In this example, 12 point defects in crystals that contain nitrogen are compared. Their defect formation energy and maximum shift of a host atom were calculated with PET-OMat-S, using UPET 0.3.1.

```
crystal,crystal structure,defect,defect formation energy (eV),max. shift of a host atom (Å)
YSc2InN4,R3m,"Y vacancy, cell of 31 atoms",7.82,0.14
Sn3N4,Fd-3m,"Sn vacancy (6-fold site), cell of 27 atoms",7.23,0.20
AlGa2N3,Cm,"Al interstitial, cell of 37 atoms",6.36,1.37
Si3Ge3N8,P-6,"N vacancy (next to 3 Si), cell of 27 atoms",4.51,0.06
GaN,wurtzite,"N interstitial, +3.6% biaxial strain in the (0001) plane, cell of 37 atoms",3.53,0.62
AlGa3In2N6,Cm,"N interstitial, cell of 25 atoms",3.48,0.51
NaNO3,R-3c,"N vacancy, cell of 39 atoms",2.85,1.13
Ga2PN,P3m1,"N vacancy (site 1 of 2), cell of 31 atoms",2.17,0.20
CaCN2,R-3m,"Ca interstitial, cell of 33 atoms",2.02,0.61
B2PN,R3m,"B vacancy (next to 3 N and 1 P), cell of 27 atoms",1.18,0.38
Ta4Co2N,Fd-3m,"Ta-on-Co antisite, cell of 28 atoms",1.10,0.29
In2PN,R3m,"P-on-In antisite (next to 1 N), cell of 28 atoms",-0.54,0.43
```

Of all crystals in the table, the Al interstitial in AlGa2N3 has the largest maximum shift of a host atom, 1.37 Å, while the N vacancy in Si3Ge3N8 has the smallest maximum shift of a host atom, 0.06 Å. From these values, no clear connection between defect formation energy and maximum shift of a host atom can be drawn.

Only neutral defects are treated, and each energy is given relative to the pure elements with which atoms are exchanged.